### Results for tin-doped crystals: change in volume per atom and distance to the site's neighbours

The table that follows gives calculated values of change in volume per atom and distance to the site's neighbours for 6 tin-doped crystals. All calculations were run in the unnamed plane-wave code with HSE12s.

| crystal | crystal structure | defect | change in volume (%) | mean distance to neighbours (Å) |
|---|---|---|---|---|
| Y5Si3 | P6_3/mcm | Sn-doped, cell of 32 atoms | 1.31 | 3.2653 |
| Ti2InN | P6_3/mmc | Sn-doped, cell of 32 atoms | -0.13 | 2.9927 |
| Ti2GaC | P6_3/mmc | Sn-doped, cell of 32 atoms | 0.92 | 2.9646 |
| V3Ge | Pm-3n | Sn-doped, cell of 32 atoms | 1.58 | 2.7315 |
| WSi2 | P6_222 | Sn-doped, cell of 27 atoms | 2.61 | 2.6989 |
| TiS | WC type | Sn-doped, cell of 36 atoms | 2.52 | 2.6225 |

Crystals with a larger change in volume per atom tend to have a smaller distance to the site's neighbours. Counter to this trend, the change in volume per atom of Sn-doped Y5Si3 (1.31 %) is larger than that of Sn-doped Ti2InN (-0.13 %), and yet the distance to the site's neighbours of Sn-doped Y5Si3 (3.2653 Å) is larger than that of Sn-doped Ti2InN (2.9927 Å). No crystal in the table exceeds Sn-doped Y5Si3 in distance to the site's neighbours (3.2653 Å), and none falls below Sn-doped TiS (2.6225 Å).